Crystals that contain copper and their degree of spin polarisation near the Fermi level and mean nearest-neighbour distance

We report the degree of spin polarisation near the Fermi level and mean nearest-neighbour distance of 12 crystals that contain copper. The values were obtained from r2SCAN calculations in VASP 6.6.1.

| crystal | structure | degree of spin polarisation (%) | mean nearest-neighbour distance (Å) |
|---|---|---|---|
| SrMnCuAs2 | I-4m2 | 99 | 2.6575 |
| Ti3Al2Ni2Cu3 | Amm2 | 7 | 2.5867 |
| Co2CuAg | P-6m2 | 45 | 2.5637 |
| Al2Ni2Cu3Ag3 | Pm | 28 | 2.5521 |
| FeCu7 | Fm-3m | 64 | 2.5448 |
| FeCu | WC type | 49 | 2.5176 |
| CoCu5 | P4/mmm | 32 | 2.4892 |
| CoCu2PbSe4 | I-42m | 22 | 2.4284 |
| CoCu2SnSe4 | I-42m | 8 | 2.4280 |
| Co2NiCu3 | P-3m1 | 47 | 2.4091 |
| Ce2CuO4 | I4/mmm | 87 | 2.1938 |
| SrCuO2 | Cmcm | 65 | 2.0426 |

Of all crystals listed, SrMnCuAs2 has the highest degree of spin polarisation near the Fermi level (99 %), while Ti3Al2Ni2Cu3 has the lowest degree of spin polarisation near the Fermi level (7 %). The data give no clear sign that the degree of spin polarisation near the Fermi level depends on the mean nearest-neighbour distance. A similar mean nearest-neighbour distance does not guarantee a similar degree of spin polarisation near the Fermi level. CoCu2SnSe4 and Co2NiCu3 have a mean nearest-neighbour distance of 2.4280 Å and 2.4091 Å but a degree of spin polarisation near the Fermi level of 8 % and 47 %. The 5 crystals that contain cobalt have a mean degree of spin polarisation near the Fermi level of 31 %, compared with 57 % for the others.

Calculations such as these cannot show whether every crystal in the set can be made. Some are known only on paper.